### Calculated distance to the site's neighbours and maximum gap near the Fermi level of point defects in crystals that contain tellurium

In this table you will find 11 point defects in crystals that contain tellurium. I computed their distance to the site's neighbours and maximum gap near the Fermi level with r2SCAN, running the unnamed code.

<table>
<tr><th>crystal</th><th>crystal structure</th><th>defect</th><th>mean distance to neighbours (Å)</th><th>max. gap near the Fermi level (eV)</th></tr>
<tr><td>Bi2TeO2</td><td>I4/mmm</td><td>5.56% Sb</td><td>2.126</td><td>0.4</td></tr>
<tr><td>Cd3TeSe2</td><td>P3m1</td><td>12.5% P</td><td>2.502</td><td>0.8</td></tr>
<tr><td>In3AgP2Te2</td><td>P-4m2</td><td>12.5% Ge</td><td>2.596</td><td>0.3</td></tr>
<tr><td>Cs2MnTe2</td><td>C2/c</td><td>Fe-doped, cell of 30 atoms</td><td>2.710</td><td>1.0</td></tr>
<tr><td>HgTe</td><td>P3_221</td><td>16.7% Sb, +2.25% biaxial strain in the (0001) plane</td><td>2.730</td><td>0.3</td></tr>
<tr><td>GeTe</td><td>R3m</td><td>Ru-doped, cell of 32 atoms</td><td>2.769</td><td>0.3</td></tr>
<tr><td>WMoTe4</td><td>–</td><td>Ta-doped, sheet, cell of 36 atoms</td><td>2.772</td><td>1.0</td></tr>
<tr><td>AgInTe2</td><td>I-42d</td><td>Cd-doped, cell of 32 atoms</td><td>2.825</td><td>0.6</td></tr>
<tr><td>Mg2ZnCd2HgTe6</td><td>C2</td><td>In-doped, cell of 36 atoms</td><td>2.877</td><td>1.2</td></tr>
<tr><td>GeSb2Te4</td><td>–</td><td>Si-doped, sheet, cell of 28 atoms</td><td>2.972</td><td>0.7</td></tr>
<tr><td>Zr2Te3Se</td><td>–</td><td>Sb-doped, sheet, cell of 36 atoms</td><td>3.006</td><td>0.2</td></tr>
</table>

In this set, the maximum gap near the Fermi level and the distance to the site's neighbours appear to vary independently of each other.